Here we have 14 films with (001) faces, and the table gives their surface energy and mean nearest-neighbour distance as we calculate them with PET-OMAD-S+D3(BJ) in UPET.

```
crystal         crystal structure    film  surface energy (J/m²)  mean nearest-neighbour distance (Å)
NaBr(001)               rock salt  11.9 Å                  0.327                               2.8909
MgS(001)                rock salt  12.9 Å                  0.802                               2.5271
W2MoSi6(001)                 C222   6.6 Å                  2.936                               2.5221
LiCl(001)               rock salt  12.8 Å                  0.403                               2.4547
Ir2SbAsS2(001)               P2_1  17.7 Å                  1.889                               2.3597
YN(001)                 rock salt  12.3 Å                  1.665                               2.3520
CoSi(001)                   P2_13   4.4 Å                  3.055                               2.2647
SrSnO3(001)                  Pnma   8.7 Å                  1.631                               2.1050
LiF(001)                rock salt  10.0 Å                  0.718                               1.9670
Ta3N5(001)                   Cmcm  10.2 Å                  2.430                               1.9439
LaNbO4(001)                I4_1/a   5.7 Å                  0.656                               1.9427
AlGaInN3(001)                P2_1   4.9 Å                  2.429                               1.8672
ZrGeO4(001)                I4_1/a  10.5 Å                  1.475                               1.8296
TaVO5(001)                 P2_1/m  12.4 Å                  0.929                               1.8025
```

Sorting by mean nearest-neighbour distance doesn't sort the crystals by surface energy in any clear way. Group the 3 crystals that contain nitrogen together, and their mean surface energy comes to 2.175 J/m². The rest come to 1.347 J/m².